## Longitudinal speed of sound and refractive index of crystals that contain barium

The table below collects the longitudinal speed of sound and refractive index for 12 crystals that contain barium, computed with LDA in Quantum ESPRESSO 7.5. Keep in mind that the mean atomic mass is not an output of the calculations, because the formula fixes it.

```
crystal,structure,longitudinal speed of sound (km/s),long-wavelength refractive index,mean atomic mass (u)
BaSrTi2O6,Fm-3m,7.9,2.56,42
BaTiO3,R3m,6.2,2.49,47
BaCd3F8,Pm-3m,4.8,1.69,52
BaHF,half-Heusler,4.3,1.74,52
BaZrO3,cubic perovskite,7.0,2.22,55
Ba3CdF8,Pm-3m,4.6,1.61,56
BaO2,I4/mmm,5.0,1.93,56
BaO,rock salt,4.7,2.08,77
BaS,rock salt,4.4,2.27,85
BaSe,rock salt,3.8,2.38,108
Ba3PbSe4,Pm-3m,3.6,2.84,117
BaTe,rock salt,3.4,2.54,132
```

- Nothing in the table has a longitudinal speed of sound above that of BaSrTi2O6, 7.9 km/s, or below that of BaTe, 3.4 km/s.
- There's a trend here: go to a higher mean atomic mass and the longitudinal speed of sound tends to be lower.
- Take BaO2 and BaHF, though. The mean atomic mass of BaO2 is higher, 56 u to 52 u, but its longitudinal speed of sound, at 5.0 km/s, is higher than the 4.3 km/s of BaHF.
- In mean atomic mass, BaZrO3 and BaO2 are almost level, 55 u against 56 u. In longitudinal speed of sound they are clearly apart, 7.0 km/s against 5.0 km/s.
- The 5 crystals that contain oxygen have a mean longitudinal speed of sound of 6.2 km/s, and the rest a mean of 4.1 km/s.
- For BaO 4.7 km/s, BaS 4.4 km/s, BaSe 3.8 km/s, BaTe 3.4 km/s, where one element steps down a group, the longitudinal speed of sound decreases from each crystal to the next.